# Crystals of space group R-3m that contain silver: Poisson's ratio, formation energy and Debye temperature

In the following table, 11 crystals of space group R-3m that contain silver are compared by their Poisson's ratio, formation energy and Debye temperature. These values come from calculations with PBEsol in VASP.

| crystal | Poisson's ratio | formation energy (eV/atom) | elastic Debye temperature (K) |
|---|---|---|---|
| AgAu3O2 | 0.436 | 0.0119 | 122.03 |
| ZnAg | 0.375 | -0.0418 | 243.15 |
| AlAg | 0.329 | -0.0723 | 317.65 |
| AgBiSe2 | 0.354 | -0.2589 | 191.06 |
| ZrAg | 0.399 | 0.0654 | 203.12 |
| AgPt | 0.351 | -0.0521 | 271.17 |
| AgBiTe2 | 0.344 | -0.1374 | 171.52 |
| Al3Ag | 0.337 | -0.0461 | 351.50 |
| Cu3AgO2 | 0.443 | -0.3531 | 178.91 |
| LiAgH2 | 0.290 | -0.1429 | 310.74 |
| AgHF2 | 0.468 | -1.2748 | 116.12 |

The Poisson's ratio ranges from 0.290 for LiAgH2 up to 0.468 for AgHF2. Crystals with a higher Debye temperature mostly have a lower Poisson's ratio, although this is a tendency and not a strict rule.

ZnAg departs from this tendency: its Debye temperature is higher than that of AgBiTe2 (243.15 K against 171.52 K), yet its Poisson's ratio is higher (0.375 against 0.344). Al3Ag and LiAgH2 also go against the tendency. Although Al3Ag has a higher Debye temperature than LiAgH2, at 351.50 K versus 310.74 K, the Poisson's ratio of Al3Ag is higher, with 0.337 against 0.290 for LiAgH2.